**Calculated maximum shift of a host atom and defect formation energy of sulfur vacancies in crystals that contain sulfur**

Below are the maximum shift of a host atom and defect formation energy of 9 sulfur vacancies in crystals that contain sulfur. All values were calculated at the r2SCAN+D3(BJ) level with VASP 6.6.1.

```
crystal    crystal structure                                      defect  max. shift of a host atom (Å)  defect formation energy (eV)
Hf3Se5S                 P3m1                 S vacancy, cell of 35 atoms                          0.080                           4.8
ZrHf3SeS7                 Cm   S vacancy (site 7 of 7), cell of 23 atoms                          0.101                           4.6
VWS4                   P-6m2   S vacancy (next to 3 W), cell of 23 atoms                          0.047                           3.5
Pt2Se3S                 P3m1                 S vacancy, cell of 23 atoms                          0.187                           2.2
HfSnS4                  P3m1   S vacancy (site 1 of 4), cell of 23 atoms                          0.650                           2.1
TiMoS4                 P-6m2  S vacancy (next to 3 Ti), cell of 23 atoms                          0.681                           1.7
SbSI                    Pnma                 S vacancy, cell of 23 atoms                          0.484                           1.6
NbGaSe2S2                 Pm   S vacancy (2-fold site), cell of 23 atoms                          0.772                           1.3
GaIn2S4                 P3m1  S vacancy (next to 3 In), cell of 27 atoms                          0.511                           0.3
```

As a rule, though not without exceptions, a higher defect formation energy goes together with a smaller maximum shift of a host atom in this table. One departure from the trend: the S vacancy in HfSnS4 has a higher defect formation energy than the S vacancy in SbSI (2.1 eV versus 1.6 eV), while its maximum shift of a host atom is larger (0.650 Å versus 0.484 Å). The S vacancy in VWS4 shows the smallest maximum shift of a host atom (0.047 Å), and the S vacancy in NbGaSe2S2 the largest (0.772 Å). Only neutral defects are considered here, and the energies assume exchange of atoms with the pure elements.